**Table of density, elastic constant C12, lattice parameter a and transverse speed of sound for crystals of space group Pa-3**

Below are 11 crystals of space group Pa-3 with their density, elastic constant C12, lattice parameter a and transverse speed of sound. Every value comes from an r2SCAN calculation in the unnamed code.

```
crystal,density (g/cm³),C12 (GPa),a (Å),transverse speed of sound (km/s)
FeS2,5.0,30.2,5.40,5.353
RuTe2,8.9,47.5,6.44,3.105
NiAs2,7.3,50.1,5.75,3.204
RuS2,6.1,59.6,5.63,4.638
PtAs2,10.6,62.6,6.01,3.065
OsS2,9.4,68.7,5.64,4.011
PdSe2,7.2,87.6,6.24,1.466
PtSe2,9.9,97.0,6.19,1.996
GeO2,6.7,169.5,4.69,5.044
HfO2,10.2,172.3,5.16,3.326
RuO2,7.8,213.3,4.84,4.603
```

Crystals with a larger lattice parameter a mostly have a lower transverse speed of sound. The tendency does not hold for FeS2 and RuO2. The lattice parameter a of FeS2 is larger (5.40 Å against 4.84 Å), but its transverse speed of sound is higher (5.353 km/s against 4.603 km/s). Averaged over the 3 crystals that contain sulfur, the transverse speed of sound is 4.667 km/s. For the remaining crystals it is 3.226 km/s. Of all entries, FeS2 shows the highest transverse speed of sound and PdSe2 the lowest transverse speed of sound.